**Calculated Young's modulus and minimum direct gap of crystals of space group Immm**

The table lists the calculated Young's modulus and minimum direct gap of 9 crystals of space group Immm, obtained with PBEsol in GPAW.

```
crystal	Young's modulus (GPa)	minimum direct gap (eV)
KC	20.44	3.2
K5Br2Cl3	23.94	4.6
K3Na2Cl5	28.26	4.9
Cs2PtS2	45.27	1.6
Mg4CdO5	239.02	2.8
Hf2GeSnO8	263.52	1.9
AlIn2N3	296.79	1.1
Sc2InN3	320.36	1.6
Sc2AlN3	387.56	1.5
```

Crystals with a higher Young's modulus generally have a smaller minimum direct gap. Although the Young's modulus of K3Na2Cl5 is higher than that of KC (28.26 GPa against 20.44 GPa), its minimum direct gap is larger (4.9 eV against 3.2 eV). AlIn2N3 has the smallest minimum direct gap (1.1 eV), and K3Na2Cl5 the largest (4.9 eV).